**Table of band gap and mean nearest-neighbour distance for crystals with the wurtzite structure**

The following table holds the band gap and mean nearest-neighbour distance of 7 crystals with the wurtzite structure. The values come from calculations in VASP 6.6.1 with rev-vdW-DF2.

```
crystal,band gap (eV),mean nearest-neighbour distance (Å)
GeTe,0.4,2.8175
HgF,0.0,2.4332
PaN,0.0,2.2063
GeSe,0.8,2.6125
GaAs,0.2,2.4716
GeS,0.9,2.4782
BS,0.0,1.9051
```

In the series GeS 0.9 eV, GeSe 0.8 eV, GeTe 0.4 eV, one element moves down a group of the periodic table, and the band gap falls at every step. Crystals with a larger mean nearest-neighbour distance tend to have a larger band gap. GeTe and GeS depart from this tendency. The mean nearest-neighbour distance of GeTe is larger (2.8175 Å against 2.4782 Å), but its band gap is smaller (0.4 eV against 0.9 eV). The mean band gap is 0.7 eV among the 3 crystals that contain germanium and 0.1 eV among the others.